This section collects density and mean nearest-neighbour distance for 12 crystals of space group P4/mmm that contain oxygen. The values are results of r2SCAN calculations carried out with the unnamed code. The mean atomic mass listed in the table is not a calculated result. It follows directly from the chemical formula.

| crystal | density (g/cm³) | mean atomic mass (u) | mean nearest-neighbour distance (Å) |
|---|---|---|---|
| Ba2HfTiO6 | 7.24 | 59.70 | 2.18 |
| Ti2SnPbO6 | 7.11 | 51.76 | 2.12 |
| CrReO6 | 5.59 | 41.77 | 1.83 |
| Ba3Hf2TaO9 | 8.48 | 72.93 | 2.24 |
| Sr2HfTaO6 | 7.74 | 63.07 | 2.19 |
| YSb2BrO4 | 6.06 | 59.54 | 2.34 |
| ZrGeO4 | 6.25 | 37.98 | 2.12 |
| ScAlBi2O6 | 8.17 | 58.59 | 2.06 |
| Yb2SO | 9.23 | 98.54 | 2.60 |
| Ca2TiSnO6 | 4.66 | 34.27 | 2.10 |
| SrPbO2 | 7.79 | 81.70 | 2.58 |
| LiHf2BiO6 | 8.20 | 66.89 | 2.19 |

- The density and the mean atomic mass tend to rise together: a higher density usually comes with a higher mean atomic mass.
- An exception is found in Ti2SnPbO6 and YSb2BrO4. The density is 7.11 g/cm³ for Ti2SnPbO6 and 6.06 g/cm³ for YSb2BrO4, so Ti2SnPbO6 has the higher density, while its mean atomic mass, 51.76 u, is lower than that of YSb2BrO4, 59.54 u.
- The heavier atoms of YSb2BrO4 would by themselves make it denser than Ti2SnPbO6. However, its volume per atom of 16.3 Å³, compared with 12.1 Å³ for Ti2SnPbO6, is large enough that YSb2BrO4 ends up less dense. Density is the ratio of mass to volume, so this accounts for the difference completely.
- A further exception appears for ScAlBi2O6 and Ba2HfTiO6. Here ScAlBi2O6 has a higher density, 8.17 g/cm³ compared with 7.24 g/cm³, but a mean atomic mass that is lower, 58.59 u compared with 59.70 u.
- The lower density of Ba2HfTiO6 comes entirely from the room its atoms occupy. Its volume per atom is 13.7 Å³, whereas that of ScAlBi2O6 is 11.9 Å³, and this more than offsets the heavier atoms of Ba2HfTiO6, because density is mean atomic mass divided by volume per atom.
- Crystals that contain titanium, of which there are 3, show a mean density of 6.34 g/cm³, while the other crystals average 7.50 g/cm³.

Whether each of these crystals can be made is not answered by calculations of this type, and some exist only on paper.